Computed band gap, elastic constant C11, elastic constant C12 and Young's modulus for a set of crystals with the half-Heusler structure that contain germanium

The following table lists 10 crystals with the half-Heusler structure that contain germanium together with their band gap, elastic constant C11, elastic constant C12 and Young's modulus, values that were obtained from PBEsol calculations carried out in VASP 6.6.1.

| crystal | band gap (eV) | C11 (GPa) | C12 (GPa) | Young's modulus (GPa) |
|---|---|---|---|---|
| InCuGe | 0.000 | 72.7 | 70.0 | 7.03 |
| LiInGe | 0.000 | 90.6 | 27.4 | 87.53 |
| ScAuGe | 0.302 | 147.0 | 90.3 | 118.30 |
| CaMgGe | 0.662 | 98.7 | 17.4 | 75.31 |
| ZrPdGe | 0.683 | 199.9 | 117.1 | 155.96 |
| ZrNiGe | 0.696 | 268.9 | 93.8 | 217.82 |
| SrMgGe | 0.830 | 86.1 | 14.7 | 50.25 |
| NbCoGe | 1.085 | 340.6 | 127.5 | 269.24 |
| HfPtGe | 1.176 | 229.0 | 135.2 | 175.55 |
| ZrPtGe | 1.245 | 224.1 | 127.1 | 171.24 |

On the whole, crystals with a higher elastic constant C11 also tend to have a larger band gap, although the tendency is not without exceptions. The comparison between ScAuGe and SrMgGe does not fit this picture. The elastic constant C11 of ScAuGe is 147.0 GPa, higher than the 86.1 GPa of SrMgGe, but the band gap of ScAuGe is smaller, at 0.302 eV compared with 0.830 eV. Along ZrNiGe 0.696 eV, ZrPdGe 0.683 eV, ZrPtGe 1.245 eV, where the changing element moves down its group, the band gap goes up at some steps and down at others.

The band gaps obtained with PBEsol should be read with the understanding that this method usually underestimates them relative to measurement.